The following table contains 8 point defects in crystals that contain tungsten. For each, the defect formation energy and gap between filled and empty levels were computed with PBE+D3(BJ) in GPAW 26.7.0.

<table>
<tr><th>crystal</th><th>crystal structure</th><th>defect</th><th>defect formation energy (eV)</th><th>gap between filled and empty levels (eV)</th></tr>
<tr><td>W2Mo2TeSe7</td><td>P3m1</td><td>W-on-Mo antisite (next to 3 Se and 3 Te), cell of 36 atoms</td><td>0.5</td><td>0.6</td></tr>
<tr><td>W2TeSe3</td><td>P3m1</td><td>Te vacancy, cell of 23 atoms</td><td>2.3</td><td>0.5</td></tr>
<tr><td>W4TeSe7</td><td>Cm</td><td>Se vacancy (site 3 of 7), cell of 23 atoms</td><td>3.4</td><td>0.4</td></tr>
<tr><td>WSeS</td><td>P-6m2</td><td>S vacancy, cell of 23 atoms</td><td>3.8</td><td>0.2</td></tr>
<tr><td>W2SeS3</td><td>P-6m2</td><td>W vacancy (site 2 of 3), cell of 35 atoms</td><td>5.3</td><td>0.0</td></tr>
<tr><td>W4Se7S</td><td>P3m1</td><td>S-on-W antisite (site 2 of 4), cell of 36 atoms</td><td>4.7</td><td>0.0</td></tr>
<tr><td>W4Se3S5</td><td>Pm</td><td>W interstitial, cell of 25 atoms</td><td>4.0</td><td>0.0</td></tr>
<tr><td>WMo3Se4S4</td><td>P3m1</td><td>Mo vacancy (next to 6 Se), cell of 35 atoms</td><td>5.3</td><td>0.0</td></tr>
</table>

Averaged over the 5 crystals that contain sulfur, the gap between filled and empty levels is 0.0 eV. For the others, the average is 0.5 eV. A larger gap between filled and empty levels mostly goes together with a lower defect formation energy in this table.

The defects considered are neutral. Their energies are given relative to the pure elements, with which atoms are exchanged.